## Point defects in crystals that contain cobalt: calculated maximum shift of a host atom, defect formation energy and outward shift of the neighbours

The following table summarises the maximum shift of a host atom, defect formation energy and outward shift of the neighbours of 10 point defects in crystals that contain cobalt, each calculated with MACE-MPA-0 as implemented in MACE.

| crystal | crystal structure | defect | max. shift of a host atom (Å) | defect formation energy (eV) | mean outward shift of neighbours (Å) |
|---|---|---|---|---|---|
| CoPd3 | Cu3Au type | Pd-on-Co antisite, cell of 32 atoms | 0.04 | -0.4 | 0.040 |
| CoMoSi | half-Heusler | Si-on-Mo antisite, cell of 24 atoms | 0.02 | -0.1 | 0.001 |
| CoNiPt | P3m1 | Ni-on-Co antisite, cell of 27 atoms | 0.03 | 0.0 | 0.014 |
| La2FeCoSi2 | P-4m2 | Si-on-Fe antisite, cell of 24 atoms | 0.14 | 0.5 | 0.134 |
| Co2Si | Pnma | Co vacancy (site 1 of 2), cell of 23 atoms | 0.15 | 0.6 | -0.029 |
| V3Co | Pm-3n | V-on-Co antisite, cell of 32 atoms | 0.05 | 1.1 | -0.015 |
| CoNiSi2 | Pmn2_1 | Ni-on-Si antisite (site 1 of 2), −1.5% biaxial strain in the (100) plane, cell of 32 atoms | 0.15 | 1.9 | 0.022 |
| CrCo3Si4 | R3 | Si vacancy (next to 6 Co, 1 Cr and 6 Si), cell of 31 atoms | 0.12 | 2.4 | -0.019 |
| Al5Co4Pt | P4/mmm | Al vacancy (site 1 of 3), cell of 39 atoms | 0.06 | 3.2 | -0.042 |
| ThCoSi3 | I4mm | Th-on-Co antisite, cell of 25 atoms | 1.11 | 6.9 | 0.321 |

Of all entries, the Th-on-Co antisite in ThCoSi3 shows the largest maximum shift of a host atom, at 1.11 Å, while the Si-on-Mo antisite in CoMoSi shows the smallest maximum shift of a host atom, at 0.02 Å. Looking down the table, one sees that the maximum shift of a host atom mostly follows the defect formation energy: crystals with a higher defect formation energy usually have a larger maximum shift of a host atom. The trend does not hold for the Al vacancy in Al5Co4Pt and the Co vacancy in Co2Si. Although the Al vacancy in Al5Co4Pt has the higher defect formation energy of the two (3.2 eV against 0.6 eV), its maximum shift of a host atom is smaller than that of the Co vacancy in Co2Si (0.06 Å against 0.15 Å).

The defects are neutral, and their energies refer to atoms exchanged with the pure elements.